Calculated band gaps of crystals that contain silicon

Calculations with HSE06 in VASP gave the band gaps of 7 crystals that contain silicon. These values are collected in the table. The crystal structures were relaxed beforehand with r2SCAN+rVV10. Mean atomic mass depends only on the formula. It is not a result of the calculations.

```
crystal    structure  band gap (eV)  mean atomic mass (u)
SiTe          Cmc2_1           1.02                  77.8
SiGe3           Imm2           0.73                  61.5
AlSiTe          R-3m           1.50                  60.9
ZrSiC2           R3m           0.33                  35.8
CuAgSi4N6      P-6m2           0.85                  30.6
AlSiS           R-3m           1.53                  29.0
MgSi2         rutile           0.00                  26.8
```

Knowing the mean atomic mass of a crystal in this table says little about its band gap.